Crystals of space group R-3m: net spin moment per atom and band gap on the k-point mesh

The net spin moment per atom and band gap on the k-point mesh of 18 crystals of space group R-3m were calculated with VASP 6.6.1 at the PBE+U level and are collected in the table. Gaps under 0.1 eV are given as zero.

\begin{tabular}{lrr}
\hline
crystal & net moment per atom (μB) & gap on the k-point mesh (eV) \\
\hline
Cs2MnNi3F12 & 0.50 & 0.71 \\
Cs2CoAuF6 & 0.00 & 0.55 \\
Mn2CrFe3O8 & 0.57 & 1.56 \\
Rb4CaNi3F12 & 0.30 & 5.75 \\
Co3Cu3WO8 & 0.53 & 0.00 \\
GdFe12B6 & 0.64 & 0.00 \\
Mn2Cr3FeO8 & 0.29 & 2.22 \\
Rb4SrNi3F12 & 0.30 & 5.51 \\
VFe2Ni3O8 & 0.21 & 1.41 \\
Li3TiFe3O8 & 0.33 & 2.06 \\
MnFe3Ag3O8 & 0.80 & 0.92 \\
Li2Eu2Fe15 & 1.01 & 0.00 \\
Cs4CaFe3F12 & 0.20 & 3.57 \\
BaNb2V2O11 & 0.00 & 2.11 \\
Eu4Fe3B6 & 1.74 & 0.00 \\
BaTa2V2O11 & 0.00 & 2.64 \\
Rb2MnSe2O6 & 0.00 & 3.76 \\
EuNb3W3Sn5 & 0.58 & 0.00 \\
\hline
\end{tabular}

Splitting the table, the 3 crystals that contain europium give a mean net spin moment per atom of 1.11 μB, the remainder 0.31 μB. Crystals with a larger band gap on the k-point mesh tend to have a smaller net spin moment per atom. Not every pair fits. Rb4CaNi3F12 has a band gap on the k-point mesh of 5.75 eV and Cs2CoAuF6 one of 0.55 eV, yet the net spin moment per atom of Rb4CaNi3F12 (0.30 μB) is larger than that of Cs2CoAuF6 (0.00 μB).